# Results for films with (110) faces: electron affinity, ionisation energy and minimum direct gap

Calculated with SCAN in VASP 6.6.1, the electron affinity, ionisation energy and minimum direct gap of 13 films with (110) faces are collected in the table below. The geometries used here were relaxed with PBE in an earlier step.

```
crystal         crystal structure                     film  electron affinity (eV)  ionisation energy (eV)  minimum direct gap (eV)
SiO2(110)                  C222_1                    4.4 Å                   2.692                     8.8                    6.088
CsKF2(110)                 P4/mmm                   11.7 Å                   0.366                     5.6                    5.215
NaBr(110)               rock salt                    4.3 Å                   1.916                     6.6                    4.664
LaOF(110)            half-Heusler                   10.2 Å                   0.670                     4.9                    4.421
TiSnO4(110)                I4_1md                    9.5 Å                   5.442                     8.2                    2.751
AlN(110)              zinc blende                    4.7 Å                   3.448                     5.4                    2.534
PbS(110)                rock salt                    4.2 Å                   3.062                     5.1                    2.166
SiGe(110)             zinc blende          7.9 Å, H-capped                   3.292                     4.8                    1.535
MgGeP2(110)                 I-42d                    8.2 Å                   4.451                     5.6                    1.206
InAs(110)             zinc blende                   10.9 Å                   4.300                     5.0                    0.748
Ga5Bi2Sb3(110)                  –  11 Å, Bi at the surface                   4.002                     4.3                    0.458
PbSe(110)               rock salt                   15.4 Å                   4.273                     4.7                    0.427
HgTe(110)             zinc blende                   11.8 Å                   4.696                     5.0                    0.319
```

As the electron affinity increases, the minimum direct gap mostly decreases. The tendency fails for TiSnO4(110) and Ga5Bi2Sb3(110). Although TiSnO4(110) has the larger electron affinity, 5.442 eV against 4.002 eV, its minimum direct gap of 2.751 eV is larger than the 0.458 eV of Ga5Bi2Sb3(110).